The following table gives calculated values for the formation energy, transverse speed of sound and elastic constant C11 of 6 crystals that contain arsenic. All values come from PBE calculations performed in the unnamed plane-wave code.

\begin{tabular}{lrrr}
\hline
crystal & formation energy (eV/atom) & transverse speed of sound (km/s) & C11 (GPa) \\
\hline
KPd2As2 (P4/mmm) & -0.40 & 1.77 & 108 \\
Ge3As4 (P-43m) & 0.00 & 2.36 & 78 \\
Ga7Sb3AsP3 (R3) & -0.26 & 2.81 & 115 \\
Al2SbAs (P-4m2) & -0.30 & 2.93 & 108 \\
Ga3AlAs4 (P-4m2) & -0.38 & 2.94 & 124 \\
Li2TaAsO6 (R3) & -2.07 & 4.27 & 283 \\
\hline
\end{tabular}

The extremes of the formation energy in this set are Ge3As4, at 0.00 eV/atom, and Li2TaAsO6, at -2.07 eV/atom, the former being the highest and the latter the lowest. As a rule, those crystals whose formation energy is higher have an elastic constant C11 that is lower. Not every crystal fits. Ga7Sb3AsP3 has a higher formation energy than KPd2As2 (-0.26 eV/atom against -0.40 eV/atom), but a higher elastic constant C11 (115 GPa against 108 GPa).